The table below gives the formation energy, volume per atom and net spin moment per atom of 10 crystals of space group Pm that contain platinum, calculated with PBEsol in VASP 6.6.1.

\begin{tabular}{lrrr}
\hline
crystal & formation energy (eV/atom) & volume per atom (Å³) & net moment per atom (μB) \\
\hline
MnFe9PdPt & 0.07 & 11.9 & 2.10 \\
Fe9NiPdPt & 0.05 & 12.0 & 2.11 \\
CoNi2PdPt & 0.03 & 12.4 & 0.72 \\
Fe3NiCuPt & 0.01 & 11.9 & 1.46 \\
Fe3CoNi6Pt2 & -0.09 & 11.5 & 1.15 \\
Fe2PtRhB4 & -0.27 & 8.9 & 0.12 \\
CoPtSi & -0.53 & 12.7 & 0.22 \\
CoPd4PtSi2Ge & -0.55 & 13.9 & 0.09 \\
CoPd4PtSi3 & -0.61 & 13.6 & 0.09 \\
CoPtRu6Si8 & -0.64 & 13.2 & 0.03 \\
\hline
\end{tabular}

Of the crystals listed, Fe9NiPdPt has the largest net spin moment per atom (2.11 μB) and CoPtRu6Si8 the smallest net spin moment per atom (0.03 μB). The net spin moments per atom and formation energies broadly rise together: crystals with a larger net spin moment per atom mostly show a higher formation energy. The tendency does not hold for Fe9NiPdPt and MnFe9PdPt. Here the crystal with the larger net spin moment per atom, Fe9NiPdPt (2.11 μB against 2.10 μB), has the lower formation energy (0.05 eV/atom against 0.07 eV/atom). Averaged over the 4 crystals that contain silicon, the net spin moment per atom is 0.11 μB. For the others the mean is 1.28 μB.